# Crystals of space group P6_3/mmc and their calculated mean nearest-neighbour distance and bulk modulus

The table lists the mean nearest-neighbour distance and bulk modulus of 14 crystals of space group P6_3/mmc. All values were calculated with PET-OMat-S in UPET.

```
crystal,mean nearest-neighbour distance (Å),bulk modulus (GPa)
RbTaBr3,2.904,15.6
LiMg2,3.050,26.8
MgBr2,2.614,28.1
MgCl2,2.442,35.1
Al,2.840,76.9
Nb2PbC,2.432,130.9
Au,2.919,132.2
Co3Ag,2.500,145.7
Nb2GaC,2.359,173.8
Hf4VN3,2.335,175.5
Hf4GaN3,2.331,189.6
NiPtSi,2.420,200.7
AlW3C2,2.246,231.2
WN,2.185,366.3
```

Of the crystals listed, LiMg2 has the largest mean nearest-neighbour distance, at 3.050 Å. The smallest mean nearest-neighbour distance belongs to WN, at 2.185 Å. The data show a tendency for the bulk modulus and the mean nearest-neighbour distance to move in opposite directions. A crystal with a higher bulk modulus mostly has a smaller mean nearest-neighbour distance.

A counterexample is found in Au and MgBr2. With 132.2 GPa against 28.1 GPa, Au has the higher bulk modulus. With 2.919 Å against 2.614 Å, its mean nearest-neighbour distance is still larger than that of MgBr2. A similar bulk modulus does not imply a similar mean nearest-neighbour distance. Nb2PbC and Au have bulk moduli of 130.9 GPa and 132.2 GPa but mean nearest-neighbour distances of 2.432 Å and 2.919 Å.